For 10 crystals that contain zinc, the elastic constant C33 and shear modulus were calculated with SevenNet-0 in SevenNet and are given below.

| crystal | structure | C33 (GPa) | shear modulus (GPa) |
|---|---|---|---|
| Zn4AlInO7 | P6_3/mmc | 247.27 | 46.6 |
| ScZn3InO6 | R3m | 207.13 | 44.2 |
| MgZnO2 | P3m1 | 180.37 | 44.0 |
| MgZn2CdO4 | P-42m | 135.32 | 33.9 |
| ZnTe | wurtzite | 72.20 | 15.4 |
| Mg2ZnCd3Se2S4 | P3m1 | 86.49 | 15.3 |
| Zn2HgTe2Se | P3m1 | 73.56 | 13.1 |
| Zn3Al | P6_3/mmc | 48.25 | 12.5 |
| Li3ZnSn | R3m | 59.15 | 8.9 |
| ZnAg2PbS4 | I-42m | 61.59 | 7.0 |

Where the elastic constant C33 is higher, the shear modulus is usually higher too. ZnAg2PbS4 and Zn3Al do not follow this: ZnAg2PbS4 has the higher elastic constant C33 (61.59 GPa against 48.25 GPa), but its shear modulus is lower (7.0 GPa against 12.5 GPa). The shear modulus ranges from 7.0 GPa for ZnAg2PbS4 to 46.6 GPa for Zn4AlInO7.